For 10 point defects in crystals that contain titanium I computed the substitution energy and distance to the site's neighbours with SevenNet-l3i5+D3(BJ) in SevenNet 0.13.0, and the results are collected in the table below.

| crystal | crystal structure | defect | substitution energy (eV) | mean distance to neighbours (Å) |
|---|---|---|---|---|
| BaTiO3 | Amm2 | F-doped, cell of 30 atoms | -0.68 | 2.1487 |
| ZrHf2TiO8 | Pmm2 | F-doped, cell of 24 atoms | -0.45 | 2.0297 |
| HfTiCl8 | P2 | I-doped, cell of 30 atoms | 0.96 | 2.8471 |
| TiSnS4 | P3m1 | Bi-doped, cell of 24 atoms | 1.17 | 2.6526 |
| TiSnSe4 | P3m1 | Sb-doped, cell of 24 atoms | 1.53 | 2.8665 |
| HfTi3O8 | Cm | Nb-doped, cell of 36 atoms | 1.55 | 2.0144 |
| HfTiS4 | P3m1 | V-doped, cell of 24 atoms | 1.75 | 2.4154 |
| ZrTiPb2O6 | Pmm2 | Cl-doped, cell of 40 atoms | 1.84 | 2.4729 |
| SrTiO3 | cubic perovskite | C-doped, cell of 40 atoms | 7.77 | 1.9532 |
| TiSi3O8 | Immm | P-doped, cell of 36 atoms | 8.53 | 2.2072 |

There is no obvious connection between the distance to the site's neighbours and the substitution energy across these crystals. Of all the entries, P-doped TiSi3O8 shows the highest substitution energy (8.53 eV) and F-doped BaTiO3 the lowest (-0.68 eV). Each defect is neutral, and its energy is computed for atoms exchanged with the pure elements.